For 7 crystals that contain oxygen, the table gives the band gap and effective electron mass as calculated with WC in SIESTA. The structures come from an earlier relaxation with LDA. The column of mean atomic mass needs no calculation. We read it off the formula. Measured band gaps are usually larger than those that WC gives.

| crystal | band gap (eV) | electron mass (mₑ) | mean atomic mass (u) |
|---|---|---|---|
| Ga3InO6 (R3) | 2.3 | 0.214 | 42 |
| LaAlO3 (R-3) | 4.1 | 2.173 | 43 |
| ZrO2 (P2_1/c) | 3.6 | 1.311 | 41 |
| LuAlO3 (R-3) | 4.9 | 0.459 | 50 |
| Hf3SnO8 (P-4m2) | 2.7 | 0.433 | 65 |
| MgZn3O4 (P3m1) | 1.3 | 0.215 | 36 |
| Hf3TiO8 (P-4m2) | 2.4 | 1.193 | 59 |

We find the largest effective electron mass for LaAlO3, at 2.173 mₑ, and the smallest effective electron mass for Ga3InO6, at 0.214 mₑ. Crystals with a larger band gap mostly have a larger effective electron mass as well. The tendency fails for LuAlO3 against ZrO2: the band gap of LuAlO3 is larger (4.9 eV versus 3.6 eV), and still its effective electron mass is smaller (0.459 mₑ versus 1.311 mₑ).